**Computed values: change in volume per atom, distance to the site's neighbours and maximum gap near the Fermi level of point defects in crystals that contain oxygen**

VASP was used with LDA to calculate the change in volume per atom, distance to the site's neighbours and maximum gap near the Fermi level of 12 point defects in crystals that contain oxygen. The table gives the results.

| crystal | crystal structure | defect | change in volume (%) | mean distance to neighbours (Å) | max. gap near the Fermi level (eV) |
|---|---|---|---|---|---|
| Si3GeO8 | C2/m | Ga-doped, cell of 36 atoms | 2.278 | 1.9110 | 4.043 |
| LuScO3 | P3m1 | Ti-doped, cell of 30 atoms | −0.743 | 1.9819 | 3.168 |
| Li2HfO3 | C2/m | 16.7% Nb | −0.580 | 2.0332 | 3.346 |
| GaInO3 | R3c | P-doped, cell of 40 atoms | 0.194 | 2.0609 | 1.166 |
| ZrO2 | P2_1/c | Ti-doped, cell of 24 atoms | −1.987 | 2.0657 | 3.020 |
| ScIn3O6 | R3 | Mg-doped, cell of 40 atoms | −0.470 | 2.1050 | 2.236 |
| NbBO4 | I4_1/amd | Sn-doped, cell of 36 atoms | 1.236 | 2.1094 | 2.851 |
| LuScTiGeO6 | R3 | Zr-doped, cell of 40 atoms | −0.432 | 2.1256 | 1.665 |
| AlGaO3 | R3c | 16.7% F | 6.348 | 2.1460 | 2.168 |
| RbLiO | P6_3/mmc | Hg-doped, cell of 24 atoms | 8.832 | 2.3077 | 1.473 |
| AlInCu2O4 | P2/m | 12.5% As | 5.495 | 2.4598 | 0.262 |
| SrCaO2 | R-3m | As-doped, cell of 28 atoms | 5.844 | 2.7412 | 1.594 |

The change in volume per atom is largest for Hg-doped RbLiO and smallest for Ti-doped ZrO2. The values are 8.832 % and −1.987 %. The change in volume per atom tends to follow the distance to the site's neighbours. It is mostly larger where the distance to the site's neighbours is larger. Check Ti-doped ZrO2 and Ga-doped Si3GeO8 for yourself. Ti-doped ZrO2 has the larger distance to the site's neighbours (2.0657 Å, against 1.9110 Å for Ga-doped Si3GeO8), yet its change in volume per atom (−1.987 %) is smaller than that of Ga-doped Si3GeO8 (2.278 %). Split the table in two. The 3 crystals that contain scandium average −0.548 % in change in volume per atom. The others average 3.073 %. With 2.1256 Å and 2.1460 Å, the distance to the site's neighbours of Zr-doped LuScTiGeO6 and AlGaO3 with 16.7% F is nearly the same. The change in volume per atom of Zr-doped LuScTiGeO6 is −0.432 %, that of AlGaO3 with 16.7% F is 6.348 %.